**Results for crystals of four elements: minimum direct gaps**

With rev-vdW-DF2 in Quantum ESPRESSO, the minimum direct gaps were calculated for 11 crystals of four elements, and the table collects the results. No calculation is needed for the mean atomic mass, which follows from the formula.

```
crystal       structure  mean atomic mass (u)  minimum direct gap (eV)
ScAl2BN4           P3m1                 20.72                     1.05
AlGa2BN4           P3m1                 29.16                     2.49
Al2B4As3N3         Amm2                 30.33                     0.85
Mg2ZnSn3O6           Pm                 47.18                     1.67
CuSn2SbF8          P4mm                 47.89                     1.68
ZnGe2SnO4            Cm                 49.17                     1.35
CuSn2SbCl8         P4mm                 58.86                     0.45
Ga3AsSeS2            Cm                 61.03                     0.42
MgSnSeS           P-6m2                 63.51                     0.51
Ge2Sb4Te5Se3         Cm                107.66                     0.42
InGe2BiTe5         P3m1                123.01                     0.61
```

Crystals with a larger minimum direct gap tend to have a lower mean atomic mass. The tendency does not hold for CuSn2SbF8 and ScAl2BN4: the minimum direct gap of CuSn2SbF8 is larger (1.68 eV against 1.05 eV), but its mean atomic mass, 47.89 u, is higher than that of ScAl2BN4, 20.72 u. Also contrary to the tendency, InGe2BiTe5 has a larger minimum direct gap than Ga3AsSeS2, 0.61 eV compared with 0.42 eV, while its mean atomic mass, at 123.01 u, is higher than the 61.03 u found for Ga3AsSeS2. The 3 crystals that contain selenium have a mean minimum direct gap of 0.45 eV, the others one of 1.27 eV.